Table of crystals that contain chlorine with their elastic constant C11 and static permittivity

The table lists the elastic constant C11 and static permittivity of 11 crystals that contain chlorine, calculated with PBE in VASP.

| crystal | structure | C11 (GPa) | static relative permittivity |
|---|---|---|---|
| Li4BrCl3 | R-3m | 58 | 16.6 |
| Na3CuCl4 | P-43m | 26 | 4.5 |
| SrCaNCl | R3m | 104 | 15.2 |
| LiCl | rock salt | 53 | 14.9 |
| AgCl | rock salt | 53 | 15.2 |
| CsRbCl2O6 | R3m | 28 | 5.9 |
| AlCl3 | R-3c | 66 | 13.1 |
| RbCl | CsCl type | 40 | 9.2 |
| RbCl | rock salt | 32 | 5.7 |
| Cs3BrCl2 | P-6m2 | 16 | 6.4 |
| LiCuCl2 | P3m1 | 50 | 6.2 |

The lowest static permittivity belongs to Na3CuCl4 (4.5), the highest static permittivity to Li4BrCl3 (16.6). When we move to crystals whose elastic constant C11 is higher, the static permittivity mostly becomes higher too. RbCl (rock salt) runs against this tendency: its elastic constant C11 is higher than that of Cs3BrCl2 (32 GPa against 16 GPa), yet its static permittivity is lower (5.7 against 6.4). Crystals that contain rubidium, 3 in this table, reach a mean static permittivity of 6.9, while the others average 11.5.